Table of layer spacing, minimum direct gap and energy above the bulk for sheets that contain iodine

For 18 sheets that contain iodine I ran rev-vdW-DF2 calculations in VASP. The table shows the resulting layer spacing, minimum direct gap and energy above the bulk.

| crystal | form | layer spacing (Å) | minimum direct gap (eV) | energy above the bulk (J/m²) |
|---|---|---|---|---|
| Mg3ICl5 | 2 layers | 6.30 | 4.69 | 0.170 |
| PbIBr | 2 layers | 6.68 | 2.52 | 0.191 |
| CdI2 | 2 layers | 6.88 | 2.43 | 0.211 |
| GeI2 | 2 layers | 6.92 | 2.22 | 0.221 |
| MgZnI4 | 2 layers | 6.82 | 2.17 | 0.221 |
| CdSnI3Br | 2 layers | 6.86 | 2.08 | 0.200 |
| PbIF | 2 layers | 9.13 | 2.03 | 0.253 |
| BiIO | 2 layers | 9.26 | 1.82 | 0.268 |
| CaSnI2F2 | 2 layers | 9.09 | 1.72 | 0.283 |
| In2IBr | 2 layers | 6.22 | 1.61 | 0.341 |
| InI | 3 layers | 6.36 | 1.52 | 0.358 |
| BiSbS2I2 | 2 layers | 8.49 | 1.51 | 0.420 |
| Tl2ICl | 3 layers | 6.23 | 1.41 | 0.301 |
| LuTlPI | 3 layers | 8.59 | 1.18 | 0.297 |
| Sn2SbS2I3 | 2 layers | 7.33 | 0.96 | 0.365 |
| TlAuI4 | 2 layers | 6.47 | 0.40 | 0.203 |
| ZrI2 | 2 layers | 7.48 | 0.40 | 0.254 |
| TiAsI | 2 layers | 6.29 | 0.25 | 0.448 |

Of all the entries, TiAsI comes out with the highest energy above the bulk (0.448 J/m²), while the lowest energy above the bulk belongs to Mg3ICl5 (0.170 J/m²). I see a tendency for a higher energy above the bulk to come with a smaller minimum direct gap, with a few entries that don't follow it. It doesn't hold for every pair. For CaSnI2F2 I get an energy above the bulk of 0.283 J/m² and a minimum direct gap of 1.72 eV, for TlAuI4 an energy above the bulk of 0.203 J/m² and a minimum direct gap of 0.40 eV, so CaSnI2F2 has the higher energy above the bulk but its minimum direct gap is larger.